Crystals of two elements: density and maximum atomic spin moment

The table lists density and maximum atomic spin moment for 14 crystals of two elements. All values were calculated at the SCAN+rVV10 level with VASP 6.6.1.

\begin{tabular}{lrrr}
\hline
crystal & structure & density (g/cm³) & max. spin moment of an atom (μB) \\
\hline
CoCl2 & R-3m & 3.5 & 2.634 \\
CoCl2 & CdI2 type & 3.5 & 2.634 \\
NiO & CsCl type & 7.2 & 1.489 \\
TiN & WC type & 5.3 & 0.632 \\
FePt & P4/mmm & 15.5 & 3.209 \\
Ti3Ag5 & Amm2 & 8.5 & 1.082 \\
TiAg3 & P6\_3/mmc & 9.1 & 1.096 \\
CoPt & P4/mmm & 16.4 & 2.151 \\
CrTe2 & CdI2 type & 6.6 & 3.122 \\
VO2 & P4\_2/mnm & 4.7 & 1.113 \\
MnO & wurtzite & 4.4 & 4.495 \\
VTe2 & CdI2 type & 6.6 & 1.692 \\
NiO & rock salt & 6.8 & 1.705 \\
NiO & R-3m & 6.9 & 1.577 \\
\hline
\end{tabular}

Sorting by density does not bring any clear order into the maximum atomic spin moment. The largest maximum atomic spin moment in the table belongs to MnO, at 4.495 μB. The smallest belongs to TiN, at 0.632 μB.